### Values of density of states near the Fermi level, surface energy and mean nearest-neighbour distance calculated for films with (100) faces that contain boron

The table lists the calculated density of states near the Fermi level, surface energy and mean nearest-neighbour distance of 11 films with (100) faces that contain boron. All values were obtained with PBEsol in the unnamed plane-wave code.

```
crystal       crystal structure    film  DOS within 0.2 eV of the Fermi level (states/eV per atom)  surface energy (J/m²)  mean nearest-neighbour distance (Å)
AlBP2(100)                 C2/m  17.7 Å                                                       0.16                   0.79                                 2.00
Ti2BC(100)               P2_1/m  13.1 Å                                                       0.29                   1.84                                 2.00
YNi2B2C(100)             I4/mmm   5.3 Å                                                       0.51                   2.46                                 1.82
RuB2(100)                  Pmmn   7.1 Å                                                       0.29                   2.95                                 1.88
Ni2B(100)                I4/mcm   4.9 Å                                                       0.61                   3.03                                 1.96
HfTiB2(100)              Pmn2_1   7.8 Å                                                       0.57                   3.20                                 2.06
Co3B(100)                  Pnma   7.6 Å                                                       1.00                   3.23                                 1.98
MnFeB2(100)              Pmn2_1   8.9 Å                                                       0.57                   3.53                                 1.93
FeCoB2(100)               I-4m2   4.4 Å                                                       0.70                   3.59                                 1.92
Fe2B(100)                I4/mcm   7.5 Å                                                       0.87                   3.75                                 2.08
VCoB2(100)                I-4m2   4.4 Å                                                       0.90                   4.07                                 1.92
```

- Of the crystals listed, VCoB2(100) has the highest surface energy (4.07 J/m²) and AlBP2(100) the lowest surface energy (0.79 J/m²).
- Where the density of states near the Fermi level is higher, the surface energy is mostly higher too.
- An exception to this trend is Co3B(100): its density of states near the Fermi level is higher than that of FeCoB2(100) (1.00 states/eV per atom vs 0.70 states/eV per atom), yet its surface energy is lower (3.23 J/m² vs 3.59 J/m²).
- Averaged over the 3 crystals that contain cobalt, the surface energy is 3.63 J/m². For the other crystals, the average is 2.69 J/m².